### Computed density of states near the Fermi level and mean nearest-neighbour distance of films with (100) faces

For 15 films with (100) faces, the table gives the density of states near the Fermi level and mean nearest-neighbour distance. These values come from calculations with PBEsol, carried out in GPAW.

| crystal | crystal structure | film | DOS within 0.2 eV of the Fermi level (states/eV per atom) | mean nearest-neighbour distance (Å) |
|---|---|---|---|---|
| ZrHfSiGe(100) | Pmn2_1 | 3.8 Å | 0.66 | 2.61 |
| SnP(100) | I4mm | 7.6 Å | 0.44 | 2.58 |
| TiGa3(100) | I4/mmm | 7.5 Å | 0.73 | 2.67 |
| Ta3Ga2(100) | P4/mbm | 3.4 Å | 0.99 | 2.69 |
| TiSi(100) | – | 7 Å, Ti at the surface | 0.68 | 2.62 |
| NbGa3(100) | I4/mmm | 5.7 Å | 0.72 | 2.68 |
| InTlPd6(100) | – | 8 Å, Tl at the surface | 0.63 | 2.73 |
| YCo2Ge2(100) | I4/mmm | 5.9 Å | 0.92 | 2.41 |
| Cu2Pt(100) | P2_1/m | 8.9 Å | 0.47 | 2.48 |
| Mn2As(100) | P4/nmm | 7.1 Å | 0.73 | 2.42 |
| La2Al6CoCu(100) | – | 8 Å, Co at the surface | 0.70 | 2.54 |
| TiSi2(100) | Fddd | 5.9 Å | 0.71 | 2.48 |
| WMoSi4(100) | C2/m | 15.6 Å | 0.30 | 2.56 |
| LaCu2Ge2(100) | I4/mmm | 8.4 Å | 0.50 | 2.55 |
| GaCoAgSb(100) | Pmn2_1 | 6.3 Å | 0.53 | 2.45 |

We see no systematic link between the density of states near the Fermi level and the mean nearest-neighbour distance among these crystals. The density of states near the Fermi level spans from 0.30 states/eV per atom for WMoSi4(100) up to 0.99 states/eV per atom for Ta3Ga2(100).